Calculated electron affinity, surface energy, minimum direct gap and ionisation energy of films that contain sodium

Calculated with PBE in VASP, the electron affinity, surface energy, minimum direct gap and ionisation energy of 6 films that contain sodium are collected in the table below.

| crystal | crystal structure | film | electron affinity (eV) | surface energy (J/m²) | minimum direct gap (eV) | ionisation energy (eV) |
|---|---|---|---|---|---|---|
| NaYbS2(11-20) | R-3m | 3.9 Å | 2.732 | 0.6 | 3.0 | 5.78 |
| NaNbO3(10-11) | R-3 | 4.5 Å | 2.600 | 0.5 | 3.9 | 6.48 |
| NaGaSe2(101) | I4/mcm | 7.4 Å | 3.490 | 0.4 | 1.9 | 5.42 |
| Na5Br4Cl(100) | I4/mmm | 8.4 Å | 2.371 | 0.3 | 3.6 | 6.00 |
| NaS2(110) | I-42d | 3.4 Å | 2.908 | 0.2 | 2.3 | 5.25 |
| NaAuTe(11-20) | P6_3/mmc | 9.4 Å | 3.188 | 0.1 | 2.1 | 5.14 |

- Minimum direct gap ranges from 1.9 eV for NaGaSe2(101) up to 3.9 eV for NaNbO3(10-11).
- Where minimum direct gap is larger, electron affinity is usually smaller.
- Compare NaNbO3(10-11) with Na5Br4Cl(100). The minimum direct gap of NaNbO3(10-11) is larger (3.9 eV against 3.6 eV), yet its electron affinity (2.600 eV) is larger than that of Na5Br4Cl(100) (2.371 eV).